# Maximum shift of a host atom and outward shift of the neighbours across point defects in crystals that contain copper

Tabulated are calculated maximum shift of a host atom and outward shift of the neighbours (PET-MAD-S 1.6, UPET 0.3.1) for 7 point defects in crystals that contain copper.

```json
[
  {"crystal": "Cu2NF", "crystal structure": "P-4m2", "defect": "N vacancy, cell of 31 atoms", "max. shift of a host atom (Å)": 0.416, "mean outward shift of neighbours (Å)": -0.25},
  {"crystal": "Cu6Hg3As4S12", "crystal structure": "R3", "defect": "Hg-on-As antisite (site 2 of 2), cell of 25 atoms", "max. shift of a host atom (Å)": 0.373, "mean outward shift of neighbours (Å)": 0.32},
  {"crystal": "Hf2CuSb3", "crystal structure": "P-4m2", "defect": "Hf vacancy, cell of 23 atoms", "max. shift of a host atom (Å)": 0.260, "mean outward shift of neighbours (Å)": 0.00},
  {"crystal": "Al6Cu5Ir", "crystal structure": "Pmmm", "defect": "Cu vacancy (next to 8 Al, 5 Cu and 1 Ir), cell of 23 atoms", "max. shift of a host atom (Å)": 0.161, "mean outward shift of neighbours (Å)": -0.05},
  {"crystal": "Al4Cu4PdSn", "crystal structure": "Cm", "defect": "Al-on-Cu antisite (next to 4 Al, 3 Cu, 1 Pd and 2 Sn), cell of 30 atoms", "max. shift of a host atom (Å)": 0.140, "mean outward shift of neighbours (Å)": 0.04},
  {"crystal": "Al3Cu3AgPt5", "crystal structure": "P2/m", "defect": "Cu-on-Al antisite (next to 4 Cu and 8 Pt), cell of 24 atoms", "max. shift of a host atom (Å)": 0.121, "mean outward shift of neighbours (Å)": 0.00},
  {"crystal": "MgCu4Sn", "crystal structure": "F-43m", "defect": "Cu vacancy, cell of 23 atoms", "max. shift of a host atom (Å)": 0.081, "mean outward shift of neighbours (Å)": -0.06}
]
```

The outward shift of the neighbours is largest for the Hg-on-As antisite in Cu6Hg3As4S12, at 0.32 Å, and smallest for the N vacancy in Cu2NF, at −0.25 Å. Here the maximum shift of a host atom does not follow the outward shift of the neighbours in any evident way.